## Exercise on films with (11-20) faces: ionisation energy, minimum direct gap and electron affinity

The table below lists the ionisation energy, minimum direct gap and electron affinity of 7 films with (11-20) faces, all calculated with PBE in SIESTA. The crystal structures had been relaxed with PBEsol before these calculations.

```
crystal            crystal structure              film  ionisation energy (eV)  minimum direct gap (eV)  electron affinity (eV)
In3SbAsP(11-20)                 P3m1             4.3 Å                    4.98                      1.8                    3.40
AlH3(11-20)                     R-3c            11.0 Å                    6.51                      2.4                    4.49
GaIn4Sb2P3(11-20)                R3m             6.4 Å                    4.82                      0.5                    4.40
AlInAs2(11-20)                   R3m             4.2 Å                    5.25                      2.0                    3.44
Ge(11-20)                   P6_3/mmc  10.0 Å, H-capped                    4.41                      1.4                    3.09
YScAlN3(11-20)                  P3m1             6.4 Å                    3.14                      1.7                    1.75
AlIn2Sb2As(11-20)               P3m1             8.8 Å                    4.66                      1.2                    3.73
```

The electron affinity is largest for AlH3(11-20), at 4.49 eV, and smallest for YScAlN3(11-20), at 1.75 eV. Crystals with a larger electron affinity mostly have a higher ionisation energy as well, although this is a tendency rather than a strict rule. The tendency does not hold for GaIn4Sb2P3(11-20) and AlInAs2(11-20). The electron affinity of GaIn4Sb2P3(11-20) is larger, 4.40 eV against 3.44 eV, but its ionisation energy, 4.82 eV, is lower than that of AlInAs2(11-20), 5.25 eV. Another case that goes against the trend involves AlIn2Sb2As(11-20) and In3SbAsP(11-20). Although the electron affinity of AlIn2Sb2As(11-20) (3.73 eV) is larger than that of In3SbAsP(11-20) (3.40 eV), the ionisation energy of AlIn2Sb2As(11-20) (4.66 eV) is lower than that of In3SbAsP(11-20) (4.98 eV).